Band gap and effective electron mass for a set of crystals of space group P6_3/mmc

This table holds calculated band gap and effective electron mass for 7 crystals of space group P6_3/mmc. The calculations were done in GPAW at the PBE level. We took the crystal structures from an earlier relaxation with PBEsol.

| crystal | band gap (eV) | electron mass (mₑ) |
|---|---|---|
| LiCuF2 | 0.666 | 0.87 |
| NaNbSe2 | 0.523 | 0.51 |
| NaS | 1.299 | 0.51 |
| KBeSb | 1.051 | 0.49 |
| ScInO3 | 2.444 | 0.30 |
| RbBiTe2 | 1.050 | 0.15 |
| SrIn2P2 | 0.392 | 0.07 |

The effective electron mass ranges from 0.07 mₑ for SrIn2P2 to 0.87 mₑ for LiCuF2. In this table, the band gap and the effective electron mass show no clear relation. KBeSb and RbBiTe2 have nearly the same band gap (1.051 eV and 1.050 eV) but clearly different effective electron mass (0.49 mₑ and 0.15 mₑ).